Density and volume per atom across crystals of space group P4/mmm

Each row holds one of 11 crystals of space group P4/mmm, with its density and volume per atom as calculated by PET-OMat-S in UPET. Some of these crystals exist only on paper, and the calculations do not show whether all of them can be made.

| crystal | density (g/cm³) | volume per atom (Å³) |
|---|---|---|
| TaVRu2 | 12.18 | 14.80 |
| Co2PdRu | 10.28 | 13.14 |
| Co2Pd2N | 9.46 | 12.10 |
| Ba2RuSnO6 | 6.98 | 14.05 |
| Mn2FeSiC | 6.62 | 10.33 |
| Ba2NbSnO6 | 6.51 | 14.85 |
| SbAs | 6.36 | 25.69 |
| NaBiSe2 | 6.13 | 26.42 |
| Y2NiSiO6 | 5.74 | 10.43 |
| SrCrO2 | 4.96 | 14.37 |
| TiAl2Co | 4.81 | 13.88 |

- The table's highest density belongs to TaVRu2 (12.18 g/cm³), its lowest to TiAl2Co (4.81 g/cm³).
- The volume per atom varies without any clear dependence on the density.
- Each density follows from two numbers: the mean atomic mass in u and the volume per atom in Å³. Their ratio, multiplied by 1.6605, gives g/cm³.